The mean nearest-neighbour distance, density and band gap of 9 crystals that contain sulfur were obtained from r2SCAN+D3(BJ)-ATM calculations performed with the unnamed plane-wave code and are collected in the table. The mean atomic mass was determined from the formula of each crystal, not from the calculations.

```json
[
  {"crystal": "WS2", "structure": "P6_3/mmc", "mean atomic mass (u)": 82.7, "mean nearest-neighbour distance (Å)": 2.41, "density (g/cm³)": 7.5, "band gap (eV)": 1.2},
  {"crystal": "Cd4SeS3", "structure": "P3m1", "mean atomic mass (u)": 78.1, "mean nearest-neighbour distance (Å)": 2.55, "density (g/cm³)": 5.0, "band gap (eV)": 1.2},
  {"crystal": "SnSeS", "structure": "P2/m", "mean atomic mass (u)": 76.6, "mean nearest-neighbour distance (Å)": 2.62, "density (g/cm³)": 5.1, "band gap (eV)": 1.1},
  {"crystal": "Ag2S3", "structure": "Fdd2", "mean atomic mass (u)": 62.4, "mean nearest-neighbour distance (Å)": 2.24, "density (g/cm³)": 4.6, "band gap (eV)": 1.1},
  {"crystal": "GaS", "structure": "R-3m", "mean atomic mass (u)": 50.9, "mean nearest-neighbour distance (Å)": 2.33, "density (g/cm³)": 3.9, "band gap (eV)": 2.0},
  {"crystal": "Cu2GeS3", "structure": "Cc", "mean atomic mass (u)": 49.3, "mean nearest-neighbour distance (Å)": 2.24, "density (g/cm³)": 4.5, "band gap (eV)": 0.5},
  {"crystal": "CaPdS2O", "structure": "Cmcm", "mean atomic mass (u)": 45.3, "mean nearest-neighbour distance (Å)": 2.19, "density (g/cm³)": 4.4, "band gap (eV)": 0.0},
  {"crystal": "Mg2SeS", "structure": "P4/mmm", "mean atomic mass (u)": 39.9, "mean nearest-neighbour distance (Å)": 2.66, "density (g/cm³)": 3.5, "band gap (eV)": 2.9},
  {"crystal": "C4S3N5", "structure": "P-1", "mean atomic mass (u)": 17.9, "mean nearest-neighbour distance (Å)": 1.43, "density (g/cm³)": 2.2, "band gap (eV)": 0.0}
]
```

A tendency is observed for the mean nearest-neighbour distance to be larger where the band gap is larger. GaS goes against this: its band gap is larger than that of SnSeS (2.0 eV against 1.1 eV), yet its mean nearest-neighbour distance is smaller (2.33 Å against 2.62 Å). Among the crystals listed, the mean nearest-neighbour distance is largest for Mg2SeS, at 2.66 Å, and smallest for C4S3N5, at 1.43 Å.